The table lists the calculated minimum optical phonon frequency and Poisson's ratio of 11 crystals of space group I4/mcm, obtained at the PBEsol level with the unnamed code.

| crystal | min. optical phonon at Γ (cm⁻¹) | Poisson's ratio |
|---|---|---|
| Hf2Co | 72 | 0.3910 |
| Mn2P | 197 | 0.3304 |
| Th2Al | 71 | 0.3177 |
| Th2Zn | 47 | 0.3082 |
| VMo4Si2Ge | 130 | 0.2813 |
| CsInS2 | 47 | 0.2721 |
| Ti5AlSb2 | 80 | 0.2699 |
| RbInS2 | 63 | 0.2589 |
| KInS2 | 75 | 0.2562 |
| GaInTe2 | −41 | 0.2367 |
| SrB2C2 | 143 | 0.2101 |

Across these crystals, the Poisson's ratio and the minimum optical phonon frequency appeared to vary independently. The mean Poisson's ratio was 0.2560 for the 4 crystals that contain indium and 0.3012 for the remainder. The phonon table followed the usual practice of writing imaginary frequencies as negative numbers. Wherever one appeared, it indicated that the structure was not stable in this form.